## Computed maximum atomic spin moment and gap between filled and empty levels of selected point defects in crystals that contain aluminium

The table below lists the maximum atomic spin moment and gap between filled and empty levels of 11 point defects in crystals that contain aluminium, calculated with PBE in VASP. Before these calculations, the structures were relaxed with PBEsol.

| crystal | crystal structure | defect | max. spin moment of an atom (μB) | gap between filled and empty levels (eV) |
|---|---|---|---|---|
| Al3GaO6 | R3 | Cd-doped, cell of 40 atoms | 0.1 | 0.00 |
| Al3Ga4As7 | R3m | Al vacancy (site 1 of 3), cell of 41 atoms | 0.1 | 0.00 |
| Al6Te2Se3S | – | Sb-doped, sheet, cell of 36 atoms | 0.2 | 0.34 |
| Al2TeSe | – | 16.7% As, sheet | 0.2 | 0.13 |
| ScAlO3 | R3c | 25% Pb | 0.2 | 0.08 |
| AlTlF4 | I4/mcm | O-doped, cell of 24 atoms | 0.4 | 0.39 |
| AlN | wurtzite | Al vacancy, cell of 35 atoms | 0.4 | 0.37 |
| Ba2TaAlO6 | Fm-3m | Ta vacancy, cell of 39 atoms | 0.4 | 0.00 |
| Ta3Al3N8 | Pm | Al vacancy (site 3 of 3), cell of 41 atoms | 0.5 | 0.00 |
| Ca4Al6O13 | I-43m | 3.85% N | 0.5 | 1.28 |
| TaAlO4 | P2/c | Ta vacancy, cell of 23 atoms | 0.7 | 0.00 |

For the crystals listed, the gap between filled and empty levels and the maximum atomic spin moment appear to be unrelated in any clear way.